**Computed volume per atom, density, effective electron mass and band gap for a set of crystals that contain tellurium**

We calculated the volume per atom, density, effective electron mass and band gap of 10 crystals that contain tellurium at the r2SCAN+D3(BJ) level with the unnamed code. The values are listed in the table below.

| crystal | volume per atom (Å³) | density (g/cm³) | electron mass (mₑ) | band gap (eV) |
|---|---|---|---|---|
| TeH5C5N3 (P-1) | 12.119 | 2.30 | 1.323 | 1.4 |
| Mg3Te2Se (P3m1) | 30.609 | 3.68 | 0.239 | 2.5 |
| AsTeS2 (P1) | 29.360 | 3.77 | 0.364 | 1.1 |
| GaTeCl (Pnnm) | 28.863 | 4.46 | 0.476 | 2.6 |
| ScInTe3 (P3m1) | 34.648 | 5.20 | 0.474 | 0.6 |
| Ga3In3TeSe5 (Cm) | 28.017 | 5.31 | 0.134 | 1.0 |
| InBiTe3 (R3m) | 33.185 | 7.07 | 0.194 | 0.3 |
| Bi4Te3S3 (P2/m) | 30.619 | 7.13 | 0.287 | 0.4 |
| Bi4Te2SeS3 (Pm) | 29.386 | 7.16 | 0.181 | 1.3 |
| Bi3SbTe6 (Cm) | 34.467 | 7.30 | 0.124 | 0.6 |

The effective electron mass ranges from 0.124 mₑ for Bi3SbTe6 to 1.323 mₑ for TeH5C5N3. On the whole, the density tends to be lower where the effective electron mass is larger.

ScInTe3 and Mg3Te2Se depart from this trend: ScInTe3 has the larger effective electron mass (0.474 mₑ against 0.239 mₑ), yet its density is higher (5.20 g/cm³ against 3.68 g/cm³). Taking the 4 entries that contain bismuth separately, we obtain a mean effective electron mass of 0.197 mₑ, against 0.502 mₑ for the rest of the table.